**Calculated lattice parameter c, mean nearest-neighbour distance and density of crystals of space group Amm2**

The following table holds results for 10 crystals of space group Amm2, namely their lattice parameter c, mean nearest-neighbour distance and density. These were computed with PBE+D3 in SIESTA 5.4.2. The mean atomic mass in the table is not a result of the calculations. It follows directly from the chemical formula.

```
crystal       mean atomic mass (u)   c (Å)  mean nearest-neighbour distance (Å)  density (g/cm³)
RbK5S6                        39.4   8.592                                 2.69            2.113
B2PN                          16.7   9.024                                 1.57            2.575
Cs2CdSnBr5Cl                  93.2  11.044                                 2.98            4.344
Al2Ga2As3P                    56.1  11.352                                 2.44            4.066
Ga3InAsP3                     61.5  11.376                                 2.42            4.458
Cs2SnPbBr5Cl                 102.7  11.434                                 3.10            4.347
Al2GaInAs3P                   61.8  11.559                                 2.48            4.234
Cs2BaSnBr5Cl                  95.7  11.713                                 3.08            3.802
Ga3InSb3As                    95.5  12.405                                 2.65            5.303
Ga3InSb4                     101.4  12.599                                 2.71            5.383
```

The lattice parameter c ranges from 8.592 Å for RbK5S6 to 12.599 Å for Ga3InSb4. As a general tendency, the mean atomic mass and the lattice parameter c rise together: crystals whose mean atomic mass is higher usually have a larger lattice parameter c. One exception is Cs2SnPbBr5Cl compared with Ga3InSb3As: its mean atomic mass is higher, 102.7 u against 95.5 u, but its lattice parameter c of 11.434 Å is smaller than the 12.405 Å of Ga3InSb3As. If only the 5 crystals that contain gallium are considered, the mean lattice parameter c is 11.858 Å. The remaining crystals give a mean of 10.361 Å.